**Computed electron–phonon coupling constant and c-axis Drude plasma energy of crystals that contain tungsten**

This entry records electron–phonon coupling constant and c-axis Drude plasma energy of 7 crystals that contain tungsten. The values were calculated with r2SCAN, using the unnamed plane-wave code. The mean atomic mass was not calculated but followed from the formula.

```json
[
  {"crystal": "TiTaAlW", "structure": "P4mm", "mean atomic mass (u)": 109.9, "electron–phonon coupling λ": 0.51, "c-axis Drude plasma energy (eV)": 2.808},
  {"crystal": "TiWGe2", "structure": "P4mm", "mean atomic mass (u)": 94.2, "electron–phonon coupling λ": 0.42, "c-axis Drude plasma energy (eV)": 3.154},
  {"crystal": "Ti2InW", "structure": "P4/mmm", "mean atomic mass (u)": 98.6, "electron–phonon coupling λ": 0.45, "c-axis Drude plasma energy (eV)": 3.481},
  {"crystal": "VWN", "structure": "R3m", "mean atomic mass (u)": 82.9, "electron–phonon coupling λ": 0.72, "c-axis Drude plasma energy (eV)": 4.054},
  {"crystal": "Ti3Ru2W", "structure": "P4/mmm", "mean atomic mass (u)": 88.3, "electron–phonon coupling λ": 0.36, "c-axis Drude plasma energy (eV)": 4.692},
  {"crystal": "TaWMoP3", "structure": "R3", "mean atomic mass (u)": 92.3, "electron–phonon coupling λ": 0.35, "c-axis Drude plasma energy (eV)": 5.979},
  {"crystal": "W2Mo", "structure": "P-3m1", "mean atomic mass (u)": 154.5, "electron–phonon coupling λ": 0.30, "c-axis Drude plasma energy (eV)": 7.907}
]
```

- In c-axis Drude plasma energy, the table spanned 2.808 eV (TiTaAlW) to 7.907 eV (W2Mo).
- On the whole, a higher c-axis Drude plasma energy went with a smaller electron–phonon coupling constant in this table.
- The comparison of VWN with TiWGe2 ran the other way. With 4.054 eV against 3.154 eV, VWN had the higher c-axis Drude plasma energy, yet its electron–phonon coupling constant of 0.72 was larger than the 0.42 of TiWGe2.